Mean nearest-neighbour distance and formation energy of crystals of space group Fm-3m

The following values of mean nearest-neighbour distance and formation energy were obtained by calculation for 16 crystals of space group Fm-3m. All calculations used r2SCAN as implemented in the unnamed plane-wave code.

```
crystal	mean nearest-neighbour distance (Å)	formation energy (eV/atom)
SrCaNb2O6	2.175	-3.0324
TiTa3	2.847	0.0607
InAg6Sn	2.974	0.0102
Au7Pt	2.897	0.0021
CoSnF6	1.973	-2.4575
Na3Bi	3.293	-0.4886
BaSrZr2O6	2.262	-3.5698
Sr2ZrGeO6	2.093	-3.0554
Cs2WBr6	2.819	-1.3524
Ba2TaFeO6	2.179	-2.9207
LaH3	2.413	-0.6795
TaNb3	2.861	0.0026
Au7Sn	2.952	0.0091
BaSrNb2O6	2.203	-3.1005
Sc6In2O	2.428	-1.0500
MnNi6O8	1.998	-1.2882
```

A larger mean nearest-neighbour distance mostly goes together with a higher formation energy in this table. Compared with TiTa3, Na3Bi has a larger mean nearest-neighbour distance, 3.293 Å against 2.847 Å. Its formation energy, however, is lower: -0.4886 eV/atom against 0.0607 eV/atom. The mean nearest-neighbour distance ranges from 1.973 Å for CoSnF6 to 3.293 Å for Na3Bi.